Below: work function, net spin moment per atom and density of states near the Fermi level for 7 films that contain titanium, as calculated with PBE in VASP 6.6.1.

| crystal | crystal structure | film | work function (eV) | net moment per atom (μB) | DOS within 0.2 eV of the Fermi level (states/eV per atom) |
|---|---|---|---|---|---|
| TiWCN(11-20) | P3m1 | 4.4 Å | 4.04 | 0.000 | 0.7 |
| Ti3BSe2(001) | – | 9 Å, B at the surface | 4.22 | 0.085 | 0.7 |
| Ti3Se2S(001) | – | 9 Å, S at the surface | 3.88 | 0.299 | 1.0 |
| TiIn(11-20) | WC type | 7.7 Å | 3.71 | 0.252 | 1.1 |
| Ti9In2Sn(0001) | – | 7 Å, In at the surface | 4.29 | 0.542 | 1.2 |
| TiPtSi2(010) | – | 7 Å, Ti at the surface | 4.00 | 0.053 | 0.7 |
| TiCo2Pt(110) | – | 8 Å, Pt at the surface | 4.90 | 0.543 | 1.1 |

A higher density of states near the Fermi level tended to go with a larger net spin moment per atom in this table. One case ran the other way: TiIn(11-20), with the higher density of states near the Fermi level (1.1 states/eV per atom against 1.0 states/eV per atom for Ti3Se2S(001)), had a net spin moment per atom of 0.252 μB, smaller than the 0.299 μB of Ti3Se2S(001). The net spin moment per atom ranged from 0.000 μB for TiWCN(11-20) up to 0.543 μB for TiCo2Pt(110).